**Calculated formation energy and volume per atom for crystals of space group P6_3/mmc**

Below are 13 crystals of space group P6_3/mmc. For each one, the table shows the formation energy and volume per atom that come out of our rVV10 calculations in Quantum ESPRESSO.

```
crystal  formation energy (eV/atom)  volume per atom (Å³)
BN                            −1.33                 9.144
B3PN2                         −0.11                11.632
B3AsN2                         0.45                12.563
GaMo2C                        −0.09                13.656
B3SbN2                         1.42                14.406
Ta2GaC                        −0.47                14.575
Nb2GaC                        −0.52                14.812
BP                            −0.07                16.550
BAs                            0.40                18.977
TaS2                          −1.16                19.739
WSe2                          −0.46                21.250
SiSe2                          0.11                21.466
PbSe                          −0.43                36.872
```

B3SbN2 has the highest formation energy in the table, 1.42 eV/atom, and BN has the lowest, −1.33 eV/atom. We find no clear link between volume per atom and formation energy across this table. Compare B3SbN2 and Ta2GaC. Their volume per atom is nearly equal (14.406 Å³ and 14.575 Å³), while their formation energy is clearly apart (1.42 eV/atom and −0.47 eV/atom).